**Band gap on the k-point mesh and volume per atom of crystals of space group Cmcm**

We calculated the band gap on the k-point mesh and volume per atom of 13 crystals of space group Cmcm. The method was PBE+U, and the program was VASP. Zero stands for any gap under 0.1 eV.

| crystal | gap on the k-point mesh (eV) | volume per atom (Å³) |
|---|---|---|
| LiVGeO4 | 2.4 | 10.77 |
| Eu2TmReC7 | 0.0 | 12.49 |
| GaNi2BiO5 | 0.5 | 13.20 |
| MnCo2BiO6 | 1.0 | 13.39 |
| GdFe2SiC | 0.0 | 13.42 |
| Eu2Ta2O7 | 0.6 | 14.41 |
| Na3MnPtO4 | 1.6 | 14.50 |
| RbZrCoF7 | 3.2 | 15.04 |
| CsHfNiF7 | 5.0 | 15.51 |
| CsNaMnO3 | 1.0 | 15.83 |
| K3VNiO4 | 2.0 | 17.75 |
| Rb3CoPdO4 | 1.4 | 19.38 |
| Eu3ZnCo3 | 0.0 | 21.86 |

Eu3ZnCo3 has the largest volume per atom in the table, 21.86 Å³. LiVGeO4 has the smallest, 10.77 Å³. For these crystals, the volume per atom and the band gap on the k-point mesh do not seem to be related.